Listed here are 17 crystals of space group I4_1/amd together with their density of states near the Fermi level and formation energy, each obtained from a PBEsol calculation in VASP 6.6.1.

```
crystal   DOS within 0.2 eV of the Fermi level (states/eV per atom)  formation energy (eV/atom)
Ge2C                                                            0.2                        0.59
P2Se                                                            0.4                        0.19
FeCo                                                            1.2                        0.07
TiTa                                                            1.7                        0.06
NiPd                                                            1.6                        0.05
AgAu2Sn2                                                        0.3                       −0.03
VW                                                              0.9                       −0.06
InAgSe2                                                         0.3                       −0.32
Li2AgSn2                                                        0.2                       −0.35
Al2Ni                                                           0.4                       −0.39
WB                                                              0.3                       −0.42
MoB                                                             0.3                       −0.57
CrB                                                             0.5                       −0.59
IrO2                                                            0.6                       −0.59
TaNbN2                                                          0.4                       −1.15
SbO2                                                            0.2                       −1.28
MoO2                                                            0.5                       −1.73
```

At 0.59 eV/atom, the formation energy of Ge2C is the highest listed, whereas that of MoO2, at −1.73 eV/atom, is the lowest. Whatever the density of states near the Fermi level, the formation energy varies without any evident dependence on it in this set. Replacing one element by the next one down its group raises the formation energy at every step: CrB −0.59 eV/atom, MoB −0.57 eV/atom, WB −0.42 eV/atom.